A computational survey of Fermi velocity and density of states near the Fermi level in crystals that contain niobium

The table lists the Fermi velocity and density of states near the Fermi level of 7 crystals that contain niobium, calculated at the WC level with GPAW 26.7.0. All calculations were performed on structures previously relaxed at the PBE level. Values of the mean atomic mass follow from the formula of each crystal and are not calculation results.

| crystal | structure | mean atomic mass (u) | mean Fermi velocity (×10⁵ m/s) | DOS within 0.2 eV of the Fermi level (states/eV per atom) |
|---|---|---|---|---|
| NbW | Cmme | 138.37 | 5.93 | 0.6 |
| NbMo | Cmmm | 94.43 | 7.50 | 0.6 |
| TaNbC2 | P-6m2 | 74.47 | 6.17 | 0.4 |
| Nb2PC | P3m1 | 57.20 | 3.66 | 0.6 |
| NbMoN2 | P-6m2 | 54.22 | 4.80 | 0.5 |
| Nb2CO | P3m1 | 53.46 | 2.77 | 0.3 |
| Nb2CN | P3m1 | 52.96 | 3.30 | 0.7 |

A higher Fermi velocity is, for the most part, accompanied by a higher mean atomic mass. A counterexample is given by NbMo and NbW. With a Fermi velocity of 7.50 ×10⁵ m/s, NbMo exceeds NbW (5.93 ×10⁵ m/s) in this respect, but its mean atomic mass, 94.43 u, is lower than the 138.37 u found for NbW. The mean Fermi velocity is 3.98 ×10⁵ m/s for the 4 crystals that contain carbon and 6.08 ×10⁵ m/s for all others. The highest Fermi velocity in the table, 7.50 ×10⁵ m/s, belongs to NbMo, and the lowest, 2.77 ×10⁵ m/s, to Nb2CO.